## Effective electron mass, minimum optical phonon frequency and band gap of crystals that contain yttrium

For 11 crystals that contain yttrium we calculated the effective electron mass, minimum optical phonon frequency and band gap with PBEsol, using the unnamed plane-wave code. The results are collected in the table below.

```
crystal   structure  electron mass (mₑ)  min. optical phonon at Γ (cm⁻¹)  band gap (eV)
YTaO4        P4/nbm                2.82                               40            4.2
YTaO4          P2_1                1.39                              121            3.1
RbY2CuS4       Cmcm                0.70                               46            0.9
KYF4           R-3m                0.56                               89            7.2
LaYGa2O6     P4/mmm                0.54                             −148            3.0
YAlInN3        P3m1                0.43                              106            1.5
Y2GaInO6      P-6m2                0.37                               17            2.3
Y2CdS4       spinel                0.22                               53            1.0
YAl4N5       I4/mmm                0.17                             −160            0.6
YAl2InN4      I-4m2                0.16                             −266            1.1
YGa2InN4       P3m1                0.13                               52            0.8
```

In general, the effective electron mass tends to be larger where the band gap is larger. Y2GaInO6 and RbY2CuS4 depart from this pattern: with 2.3 eV against 0.9 eV, Y2GaInO6 has the larger band gap, yet its effective electron mass of 0.37 mₑ is smaller than the 0.70 mₑ found for RbY2CuS4.

A negative frequency in this table should be read as an imaginary one, and any such mode indicates that the structure is unstable in the form considered.